### Calculated net spin moment per atom, volume per atom and density for crystals that contain gallium

The table lists 14 crystals that contain gallium. For each, it gives the net spin moment per atom, volume per atom and density. All values were calculated with PBE in the unnamed plane-wave code. Measured volumes are usually a bit smaller than those from PBE. Measured densities are correspondingly a bit higher.

```
crystal                net moment per atom (μB)  volume per atom (Å³)  density (g/cm³)
Ca4Mn2Ga2O11 (P4/mmm)                     0.316                  11.5            4.433
Ti2GaCuO6 (P4/mmm)                        0.025                  11.4            4.742
GaMo4S8 (F-43m)                           0.067                  18.2            4.989
Ga4FeAgSe8 (C2)                           0.294                  25.2            5.053
GaFeSb2O6 (R3)                            0.500                  13.5            5.725
Mn5Al2Ga3 (C2/m)                          1.217                  13.3            6.703
La2GaFeO6 (R-3)                           0.500                  12.3            6.727
Pr3GaC (Pm-3m)                            1.235                  24.4            6.861
GdGa3O6 (R3)                              0.700                  11.2            6.872
AlGaFe2 (P4/mmm)                          0.352                  12.0            7.211
Gd2AlGaO6 (R-3)                           1.400                  11.1            7.619
Mn3GaN (Pm-3m)                            0.582                  10.7            7.709
GdGaO3 (R3c)                              1.400                  11.8            7.761
GaTlFe2Co4 (R-3m)                         1.281                  12.8           10.075
```

Averages help here. The 3 crystals that contain gadolinium reach a mean net spin moment per atom of 1.167 μB. The rest give a mean of 0.579 μB. The net spin moment per atom and the density tend to rise together. A larger net spin moment per atom usually comes with a higher density. Some crystals may not follow. Not every pair fits. Mn5Al2Ga3 has the larger net spin moment per atom, 1.217 μB compared with 0.352 μB for AlGaFe2. Its density, 6.703 g/cm³, is lower than the 7.211 g/cm³ of AlGaFe2.